### Maximum shift of a host atom and defect formation energy of point defects in crystals that contain rhodium from calculation

Covered here: 6 point defects in crystals that contain rhodium, each with its maximum shift of a host atom and defect formation energy as calculated by PBE in GPAW.

```
crystal,crystal structure,defect,max. shift of a host atom (Å),defect formation energy (eV)
ScRh3B,Pm-3m,"Rh-on-Sc antisite, cell of 40 atoms",0.063,5.25
Al4RhIr,I4/mmm,"Rh vacancy, cell of 23 atoms",0.088,2.72
Nb3Rh,Pm-3n,"Nb vacancy, cell of 31 atoms",0.173,2.54
Rh3Mo,P6_3/mmc,"Rh vacancy, cell of 23 atoms",0.069,1.94
Y2ZnRh,P4/mmm,"Rh vacancy, cell of 31 atoms",0.011,1.88
RhSi,P2_13,"Si vacancy, cell of 31 atoms",0.117,1.80
```

Here, maximum shift of a host atom and defect formation energy show no consistent connection. Among all entries, the Nb vacancy in Nb3Rh shows the largest maximum shift of a host atom (0.173 Å) and the Rh vacancy in Y2ZnRh the smallest (0.011 Å). Energies refer to neutral defects and to atoms exchanged with the pure elements.